## Films with (100) faces, calculated net spin moment per atom, density of states near the Fermi level and work function

Below are the net spin moment per atom, density of states near the Fermi level and work function of 9 films with (100) faces. The values come from r2SCAN calculations done in VASP 6.6.1, not from measurement. All structures were first relaxed with PBEsol and then used as they were.

```
crystal          crystal structure                    film  net moment per atom (μB)  DOS within 0.2 eV of the Fermi level (states/eV per atom)  work function (eV)
Fe3NiP2(100)                Pmn2_1                   3.5 Å                       1.3                                                       0.82                 4.5
CoPd(100)                     Pmmn                   5.3 Å                       1.2                                                       0.76                 4.4
CoCu4(100)                       –  7 Å, Cu at the surface                       0.4                                                       0.46                 4.7
VO2(100)                  P4_2/mnm                   4.5 Å                       0.3                                                       0.33                 5.7
FeNi(100)                   P4/nmm                   3.7 Å                       1.9                                                       0.75                 3.9
FeCo8(100)                  I4/mmm                  14.8 Å                       1.9                                                       0.82                 4.4
NbVN2(100)                    Imm2                   7.1 Å                       0.2                                                       0.17                 4.0
LiMnAs(100)                 P4/nmm                   3.8 Å                       1.3                                                       0.43                 3.4
MnAl2FeGe2(100)                  –  8 Å, Fe at the surface                       0.8                                                       0.46                 4.6
```

- Splitting the table helps here: 4 crystals contain iron, with a mean density of states near the Fermi level of 0.71 states/eV per atom, while the other crystals average 0.43 states/eV per atom.
- As a rule, the density of states near the Fermi level tends to be higher where the net spin moment per atom is larger.
- An example that does not fit is FeNi(100), whose net spin moment per atom (1.9 μB) is larger than that of Fe3NiP2(100) (1.3 μB), although its density of states near the Fermi level (0.75 states/eV per atom) is lower than that of Fe3NiP2(100) (0.82 states/eV per atom).